Density and band gap of crystals of space group Cm

I calculated the density and band gap of 10 crystals of space group Cm with r2SCAN, running VASP, and set out the values in the table below. Some of these crystals exist only on paper, and calculations of this kind cannot settle whether all of them can be made.

| crystal | density (g/cm³) | band gap (eV) |
|---|---|---|
| MgZrS3 | 3.2 | 0.741 |
| Si6GeSn3C2 | 4.6 | 0.000 |
| Ga2In2SbP3 | 4.8 | 0.000 |
| Si3Sn5 | 4.8 | 0.000 |
| Ga2SbAs2P | 5.0 | 0.000 |
| Ga4GeSb2Te | 5.4 | 0.000 |
| Zn5CdO6 | 5.9 | 0.876 |
| Ge2SnPb | 6.5 | 0.000 |
| GeSn4Pb7 | 7.3 | 0.000 |
| Pb6TeSe3S2 | 7.6 | 0.691 |

The highest density in the table belongs to Pb6TeSe3S2 and the lowest to MgZrS3. For these crystals, density and band gap seem to vary independently of one another.